Fermi velocity, density of states near the Fermi level and formation energy of crystals of space group P4/mmm from calculation

For 11 crystals of space group P4/mmm, the Fermi velocity, density of states near the Fermi level and formation energy were calculated with rev-vdW-DF2 using VASP and are given below.

```
crystal  mean Fermi velocity (×10⁵ m/s)  DOS within 0.2 eV of the Fermi level (states/eV per atom)  formation energy (eV/atom)
Ti2CuMo                            3.16                                                      0.977                     -0.1471
Sc2ZnGa                            3.35                                                      0.707                     -0.5362
Ti2GaMo                            3.56                                                      0.661                     -0.3974
CrCdO2                             2.35                                                      0.613                     -1.2187
CdFeO2                             3.29                                                      0.556                     -1.0346
Hg2Pd                              7.09                                                      0.431                     -0.1150
Sc2AlGa                            3.83                                                      0.429                     -0.5342
Hg2Pt                              8.87                                                      0.347                     -0.0148
InAg2Au                           11.82                                                      0.298                     -0.0933
CsGaO2                             3.04                                                      0.217                     -1.3826
CdCuO2                             6.14                                                      0.193                     -0.8415
```

Crystals with a higher Fermi velocity mostly have a higher formation energy as well. CdCuO2 does not follow this tendency: its Fermi velocity is higher than that of Ti2CuMo (6.14 ×10⁵ m/s compared with 3.16 ×10⁵ m/s), yet its formation energy is lower (-0.8415 eV/atom compared with -0.1471 eV/atom). In this set, CsGaO2 has the lowest formation energy, -1.3826 eV/atom, and Hg2Pt the highest, -0.0148 eV/atom.